Calculated surface energy, electron affinity and band gap of films that contain zinc

Each of the 9 films that contain zinc below appears with its surface energy, electron affinity and band gap, computed with PBEsol in VASP 6.6.1.

| crystal | crystal structure | film | surface energy (J/m²) | electron affinity (eV) | band gap (eV) |
|---|---|---|---|---|---|
| ZnGeAs2(11-20) | R3m | 8.0 Å | 0.6 | 4.7 | 0.2 |
| ZnGaPS(11-20) | R3m | 5.7 Å | 0.7 | 4.6 | 1.1 |
| Zn5Se2S3(100) | C2 | 17.3 Å | 0.9 | 4.4 | 1.3 |
| MgZnCdO3(010) | Cm | 6.6 Å | 1.1 | 4.3 | 1.4 |
| ZnCd2Te3(100) | I-4m2 | 9.0 Å | 0.3 | 3.7 | 1.5 |
| MgZn3O4(11-20) | R3m | 6.4 Å | 1.1 | 4.1 | 1.7 |
| Zn4CdSe5(11-20) | R3m | 6.1 Å | 0.4 | 3.9 | 1.8 |
| Zn3TeSeS(11-20) | P3m1 | 8.1 Å | 0.3 | 3.6 | 1.9 |
| Mg2ZnCdS4(11-20) | R-3m | 3.7 Å | 0.4 | 3.6 | 2.7 |

- A mean electron affinity of 3.9 eV holds for the 4 crystals that contain cadmium, against 4.3 eV for all others.
- On the whole, the electron affinity runs against the band gap, with a larger band gap usually accompanied by a smaller electron affinity.
- For MgZn3O4(11-20) and ZnCd2Te3(100), the tendency is reversed. Although MgZn3O4(11-20) has the larger band gap (1.7 eV against 1.5 eV), its electron affinity of 4.1 eV is larger than that of ZnCd2Te3(100), 3.7 eV.